# Results for point defects in crystals that contain gallium: maximum gap near the Fermi level and outward shift of the neighbours

This table holds calculated values of the maximum gap near the Fermi level and outward shift of the neighbours for 9 point defects in crystals that contain gallium, obtained with PBE in Quantum ESPRESSO.

```
crystal     crystal structure                                             defect  max. gap near the Fermi level (eV)  mean outward shift of neighbours (Å)
GaIn2BiO6                  R3         In vacancy (site 1 of 2), cell of 29 atoms                                 1.4                                   0.2
Al2GaInO6                  Cm  In-on-Al antisite (6-fold site), cell of 30 atoms                                 2.6                                   0.2
AlGa2InO6                  Cm  In-on-Ga antisite (site 2 of 2), cell of 30 atoms                                 2.0                                   0.1
La3Al2GaO9              P-3m1         La vacancy (site 1 of 2), cell of 44 atoms                                 3.9                                   0.1
GaIn3As4                P-43m                As-on-Ga antisite, cell of 32 atoms                                 0.3                                   0.1
Al2GaInN4                  Cm          N vacancy (site 8 of 8), cell of 31 atoms                                 2.0                                   0.0
ScAlGa2N4                P3m1  Al-on-Ga antisite (site 1 of 2), cell of 32 atoms                                 2.5                                  -0.1
AlGa3In2N6                 Cm  Al-on-Ga antisite (site 2 of 3), cell of 36 atoms                                 1.1                                  -0.1
Ga3InN4                    Pm          N vacancy (site 4 of 4), cell of 31 atoms                                 1.8                                  -0.1
```

The maximum gap near the Fermi level ranges from 0.3 eV for the As-on-Ga antisite in GaIn3As4 to 3.9 eV for the La vacancy in La3Al2GaO9. In this table, the outward shift of the neighbours does not follow the maximum gap near the Fermi level in any clear way.